**Overview of the calculated band gaps of crystals of space group I-4**

For 18 crystals of space group I-4, the band gaps were calculated with WC using SIESTA 5.4.2, and the results are given in the table. The calculations were carried out on structures that had already been relaxed with r2SCAN. No calculation is required for the mean atomic mass, which is determined by the formula.

```
crystal      band gap (eV)  mean atomic mass (u)
AlAsO4                 4.5                 27.65
BaCaGe2H4O8            4.2                 28.42
ScAlIn2N4              1.7                 44.70
AlIn2BN4               1.6                 40.43
YAlIn2N4               1.2                 50.19
AlGaIn2N4              1.1                 47.80
Ga2HgSe4               1.0                 93.70
ZrCuAgHgS4             0.7                 73.93
CuAg2AsS4              0.3                 60.31
AlIn2AsN4              0.3                 48.45
MgZnSn2As4             0.2                 78.35
ZnAu2GeTe4             0.0                130.29
ZnCu2GeSe4             0.0                 72.62
ZnAgAuGeTe4            0.0                119.16
CuAgHgPbS4             0.0                 88.43
GaIn4As5               0.0                 90.36
ZnCu2GeTe4             0.0                 96.94
CuAgHgSnS4             0.0                 77.37
```

Crystals with a larger band gap tend to have a lower mean atomic mass. Counter to the trend, Ga2HgSe4 shows a mean atomic mass of 93.70 u, which is higher than the 72.62 u found for ZnCu2GeSe4, even though Ga2HgSe4 has the larger band gap (1.0 eV against 0.0 eV).